**Values of outward shift of the neighbours and gap between filled and empty levels for point defects in crystals that contain sulfur**

We calculated outward shift of the neighbours and gap between filled and empty levels for 16 point defects in crystals that contain sulfur. The method was r2SCAN and the program was the unnamed code. The results are collected in the table below.

\begin{tabular}{lrrrr}
\hline
crystal & crystal structure & defect & mean outward shift of neighbours (Å) & gap between filled and empty levels (eV) \\
\hline
MgZn3Se2S2 & P3m1 & S vacancy (next to 3 Mg and 1 Zn), cell of 31 atoms & -0.243 & 1.9 \\
MgZnCd2S4 & P3m1 & S vacancy (next to 3 Cd and 1 Zn), cell of 31 atoms & -0.239 & 1.8 \\
MgZnSeS & P3m1 & Se vacancy (next to 1 Mg and 3 Zn), cell of 47 atoms & -0.184 & 1.6 \\
Cd6SeS5 & P3m1 & S vacancy (site 2 of 5), cell of 35 atoms & -0.396 & 1.4 \\
SnPb5Te4S2 & Pm & S-on-Te antisite (site 1 of 4), cell of 24 atoms & -0.134 & 0.7 \\
W2MoSeS5 & – & S-on-W antisite (next to 5 S and 1 Se), sheet, cell of 27 atoms & 0.056 & 0.4 \\
GeS & – & Ge vacancy, sheet, cell of 31 atoms & -0.036 & 0.4 \\
Sn3Te2S & P-3m1 & Te vacancy, cell of 23 atoms & -0.186 & 0.3 \\
Pb6Te2Se3S & P3m1 & S vacancy, cell of 47 atoms & -0.051 & 0.2 \\
Zn2CdHg3Se3S3 & P31m & Hg-on-Se antisite, cell of 36 atoms & 0.060 & 0.1 \\
InBi2SbTe4S2 & – & Bi-on-Te antisite (site 4 of 4), sheet, cell of 20 atoms & -0.044 & 0.1 \\
Y2CS & R-3m & C vacancy, cell of 27 atoms & 0.138 & 0.0 \\
Cu3TeS3Cl & R3m & Te vacancy, cell of 31 atoms & -0.204 & 0.0 \\
Li2S & antifluorite & Li vacancy, cell of 47 atoms & 0.120 & 0.0 \\
Sn3Pb3Se5S & P3m1 & Sn-on-Se antisite (site 2 of 5), cell of 36 atoms & -0.003 & 0.0 \\
Cd5TeSe2S2 & I-4m2 & Cd vacancy (next to 4 S), cell of 29 atoms & -0.003 & 0.0 \\
\hline
\end{tabular}

Sorting the rows by gap between filled and empty levels reveals a pattern. Crystals whose gap between filled and empty levels is larger tend to have an outward shift of the neighbours that is smaller, though not in every case. The S-on-W antisite in W2MoSeS5 and the Te vacancy in Cu3TeS3Cl go against this tendency. The S-on-W antisite in W2MoSeS5 has the larger gap between filled and empty levels of the two (0.4 eV and 0.0 eV), but its outward shift of the neighbours of 0.056 Å is larger than that of the Te vacancy in Cu3TeS3Cl, which is −0.204 Å.